### Results for elastic constant C11, mean nearest-neighbour distance and bulk modulus of crystals that contain strontium

The table below lists the elastic constant C11, mean nearest-neighbour distance and bulk modulus of 11 crystals that contain strontium. All values were calculated with SevenNet-0 using SevenNet 0.13.0.

```
crystal     structure  C11 (GPa)  mean nearest-neighbour distance (Å)  bulk modulus (GPa)
SrMoSnO6         P312        162                                 2.04                79.0
Sr2SbF         P4/mmm         58                                 2.81                34.8
SrRuO3         P4/mbm        207                                 2.12               150.3
SrCaNb2O6      P4/mmm        332                                 2.19               178.6
Sr3PbF8         Pm-3m        108                                 2.54                63.1
Sr2TiN2F2      I4/mmm        210                                 2.25                86.9
BaSrNb2O6       Fm-3m        304                                 2.23               169.4
SrHfRu2O6       Fm-3m        259                                 2.13               195.5
BaSrHfTiO6     P4/nmm        292                                 2.18               162.5
SrCaTi2O6      P4/mmm        310                                 2.11               171.5
Rb2Ba3Sr3         R3m         31                                 4.26                16.8
```

A tendency is seen for the bulk modulus to increase with the elastic constant C11: crystals with a higher elastic constant C11 mostly show a higher bulk modulus. An exception is provided by BaSrNb2O6 and SrHfRu2O6. The elastic constant C11 is higher for BaSrNb2O6, at 304 GPa compared with 259 GPa, yet the bulk modulus of BaSrNb2O6 is lower, at 169.4 GPa compared with 195.5 GPa. The mean bulk modulus is 158.1 GPa among the 7 crystals that contain oxygen and 50.4 GPa among the remaining ones. Among the crystals listed, SrHfRu2O6 has the highest bulk modulus, at 195.5 GPa, whereas the lowest bulk modulus, 16.8 GPa, belongs to Rb2Ba3Sr3. Whether each of these crystals can actually be made is not established by such calculations. Some are known only as computed structures.